Shear modulus, Poisson's ratio and elastic constant C44 of crystals that contain cadmium

Here we give the shear modulus, Poisson's ratio and elastic constant C44 for 12 crystals that contain cadmium. These are calculated values, obtained with PET-OMat-S+D3(BJ) in UPET.

| crystal | structure | shear modulus (GPa) | Poisson's ratio | C44 (GPa) |
|---|---|---|---|---|
| KCdP | P4/nmm | 18.70 | 0.273 | 13.24 |
| CdP2 | I4_122 | 24.47 | 0.284 | 42.11 |
| CdAs2 | I4_122 | 17.47 | 0.313 | 30.99 |
| CdMoSiO6 | P312 | 57.98 | 0.313 | 40.86 |
| ZnCd2Te3 | I-4m2 | 14.48 | 0.346 | 20.35 |
| CdHg4Te5 | I-4m2 | 13.91 | 0.347 | 20.60 |
| Lu2CdS4 | spinel | 23.86 | 0.351 | 34.44 |
| MgZnCd2Te4 | P3m1 | 12.96 | 0.355 | 10.60 |
| Cd6Te5Se | P31m | 12.25 | 0.363 | 10.22 |
| MgCdSe2 | R3m | 14.62 | 0.366 | 13.02 |
| HgCdSe2 | R3m | 13.67 | 0.370 | 11.76 |
| Cd2HgTe3 | I-4m2 | 10.04 | 0.378 | 15.68 |

There is a general trend for the Poisson's ratio to fall as the shear modulus rises, although it does not hold for every crystal. CdMoSiO6 goes against the trend when set beside KCdP. Its shear modulus is higher, 57.98 GPa against 18.70 GPa, while its Poisson's ratio is higher, 0.313 against 0.273.

Of all the crystals in the table, Cd2HgTe3 has the highest Poisson's ratio (0.378) and KCdP has the lowest Poisson's ratio (0.273). Among the crystals that contain selenium, 3 in number, the mean Poisson's ratio is 0.366, against 0.329 among the others.